Computed values of mean nearest-neighbour distance, minimum optical phonon frequency and maximum zone-centre phonon frequency without LO shift for crystals that contain titanium

Listed below are the mean nearest-neighbour distance, minimum optical phonon frequency and maximum zone-centre phonon frequency without LO shift of 8 crystals that contain titanium. None of the values is taken from experiment: each was calculated with PET-OMat-S, with UPET used for the runs.

| crystal | mean nearest-neighbour distance (Å) | min. optical phonon at Γ (cm⁻¹) | max. phonon at Γ, no LO shift (cm⁻¹) |
|---|---|---|---|
| La3Ti3Al2C2 (P4mm) | 2.365 | −39.16 | 646.8 |
| LaYTi2O6 (P4/mmm) | 2.124 | −200.55 | 678.8 |
| TiNbRu2 (P4/mmm) | 2.682 | 136.19 | 290.3 |
| TiInFeCo (F-43m) | 2.626 | 218.03 | 236.0 |
| KTi2FeO6 (P4/mmm) | 2.088 | −181.09 | 690.3 |
| HfTi2MoO8 (Pmmm) | 2.009 | −510.21 | 789.1 |
| Ti2TaPtSi4 (Pmmm) | 2.542 | −120.73 | 384.0 |
| HfTiSe4 (Cmmm) | 2.567 | −54.89 | 285.5 |

- At one end of the range lies TiInFeCo, whose minimum optical phonon frequency of 218.03 cm⁻¹ is the highest in the table. At the other end lies HfTi2MoO8, with −510.21 cm⁻¹.
- As a rule, though not without exceptions, the minimum optical phonon frequency is higher for those crystals whose mean nearest-neighbour distance is larger.
- If LaYTi2O6 is compared with KTi2FeO6, the tendency is seen to be reversed. The mean nearest-neighbour distance of LaYTi2O6 (2.124 Å) is larger than that of KTi2FeO6 (2.088 Å), whereas its minimum optical phonon frequency (−200.55 cm⁻¹) is lower than that of KTi2FeO6 (−181.09 cm⁻¹).
- The table may be divided into the 3 crystals that contain oxygen and the others. The mean minimum optical phonon frequency is −297.28 cm⁻¹ in the first group and 27.89 cm⁻¹ in the second.

A negative value in the phonon frequency column is to be read as an imaginary frequency. Such a frequency shows that the structure, as given, is not stable.